# Table of lattice parameter a, elastic constant C11 and elastic constant C12 for crystals with the spinel structure that contain oxygen

The following table gives the lattice parameter a, elastic constant C11 and elastic constant C12 of 8 crystals with the spinel structure that contain oxygen. The values are results of SevenNet-0 calculations carried out in SevenNet.

| crystal | a (Å) | C11 (GPa) | C12 (GPa) |
|---|---|---|---|
| In2FeO4 | 9.10 | 162.70 | 108.7 |
| Sc2CdO4 | 9.09 | 182.92 | 109.4 |
| MgIn2O4 | 9.07 | 177.47 | 102.2 |
| ZnIn2O4 | 9.05 | 184.32 | 110.7 |
| CaRh2O4 | 8.97 | 148.42 | 155.0 |
| Sc2ZnO4 | 8.83 | 208.63 | 111.7 |
| ZnGa2O4 | 8.46 | 214.73 | 140.2 |
| ZnAl2O4 | 8.18 | 261.15 | 148.7 |

The lattice parameter a ranges from 8.18 Å for ZnAl2O4 to 9.10 Å for In2FeO4. The lattice parameter a and the elastic constant C12 broadly run against each other: crystals whose lattice parameter a is larger mostly have a lower elastic constant C12. A departure from this is found for CaRh2O4 and ZnGa2O4. Although the lattice parameter a of CaRh2O4 is larger (8.97 Å versus 8.46 Å), its elastic constant C12 is higher (155.0 GPa versus 140.2 GPa). Replacing one element by the next member down its group raises the lattice parameter a each time (ZnAl2O4 8.18 Å, ZnGa2O4 8.46 Å, ZnIn2O4 9.05 Å).